Elastic constant C12 and Young's modulus for a set of crystals that contain nitrogen

This table collects calculated elastic constant C12 and Young's modulus for 7 crystals that contain nitrogen. The calculations were carried out in SIESTA with revPBE+D3(BJ).

```
crystal        C12 (GPa)  Young's modulus (GPa)
ZnSiN2 (R3m)      123.29                    240
ZnSiN2 (P3m1)     120.55                    224
ZnGeN2 (P3m1)     109.50                    166
ZnSnN2 (P3m1)     104.22                    131
MgGeN2 (R3m)       88.81                    164
MgSnN2 (R3m)       86.74                    133
H4NF (P6_3mc)      31.59                     14
```

Of the crystals in the table, ZnSiN2 (R3m) has the highest Young's modulus (240 GPa) and H4NF has the lowest Young's modulus (14 GPa). The data suggest that the Young's modulus tends to increase with the elastic constant C12, even if not every crystal follows this. ZnSnN2 goes against this. Its elastic constant C12 is higher than that of MgGeN2 (104.22 GPa against 88.81 GPa), yet its Young's modulus is lower (131 GPa against 164 GPa). In the series ZnSiN2 (P3m1) 224 GPa, ZnGeN2 166 GPa, ZnSnN2 131 GPa, only one element changes, moving down its group, and the Young's modulus falls at each step. The mean Young's modulus is 190 GPa for the 4 crystals that contain zinc and 104 GPa for all the others.